For 15 films that contain nickel, the density of states near the Fermi level and surface energy were calculated with PBEsol in Quantum ESPRESSO. The values are given below.

| crystal | crystal structure | film | DOS within 0.2 eV of the Fermi level (states/eV per atom) | surface energy (J/m²) |
|---|---|---|---|---|
| KNi2Se2(101) | I4/mmm | 7.4 Å | 0.98 | 0.418 |
| Al2NiAg(11-20) | R-3m | 4.2 Å | 0.70 | 1.540 |
| Ni3Te2(010) | P2_1/m | 3.7 Å | 0.82 | 0.940 |
| NiPd(10-10) | R-3m | 5.4 Å | 1.68 | 2.078 |
| Ni3Cu4(100) | C2/m | 12.3 Å | 0.94 | 2.145 |
| Ni2SiGe(100) | Pmn2_1 | 5.1 Å | 0.44 | 1.862 |
| Fe4Ni(010) | Fmmm | 3.9 Å | 1.18 | 2.644 |
| TiNiSiGe(100) | Pmn2_1 | 3.8 Å | 0.63 | 1.432 |
| TiNiSi(010) | Pnma | 7.3 Å | 1.05 | 2.850 |
| Co2NiCu2(001) | Immm | 6.2 Å | 1.48 | 3.186 |
| NiRu(10-10) | R-3m | 3.7 Å | 2.03 | 2.998 |
| NiPdSiGe(110) | Pmm2 | 4.6 Å | 0.30 | 0.967 |
| Al5CoNi2Rh2(100) | C2/m | 5.9 Å | 0.31 | 2.060 |
| NiSi(100) | Pmmn | 10.4 Å | 0.38 | 1.775 |
| CoNiPt(11-20) | P3m1 | 6.5 Å | 1.20 | 2.398 |

Where the surface energy is higher, the density of states near the Fermi level is mostly higher too. Against the tendency, the density of states near the Fermi level of Al5CoNi2Rh2(100) is lower than that of KNi2Se2(101) (0.31 states/eV per atom against 0.98 states/eV per atom), although Al5CoNi2Rh2(100) has the higher surface energy (2.060 J/m² against 0.418 J/m²). An exception is also observed between TiNiSi(010) and NiPd(10-10). With surface energy values of 2.850 J/m² and 2.078 J/m², the higher surface energy belongs to TiNiSi(010). However, the density of states near the Fermi level of TiNiSi(010) (1.05 states/eV per atom) is lower than that of NiPd(10-10) (1.68 states/eV per atom). Split by whether they contain germanium, the crystals give mean densities of states near the Fermi level of 0.46 states/eV per atom (3 crystals) and 1.06 states/eV per atom (the rest). NiRu(10-10) has the highest density of states near the Fermi level (2.03 states/eV per atom) and NiPdSiGe(110) the lowest density of states near the Fermi level (0.30 states/eV per atom). Similar surface energy, different density of states near the Fermi level: NiPd(10-10) has 2.078 J/m² and 1.68 states/eV per atom, Al5CoNi2Rh2(100) has 2.060 J/m² and 0.31 states/eV per atom.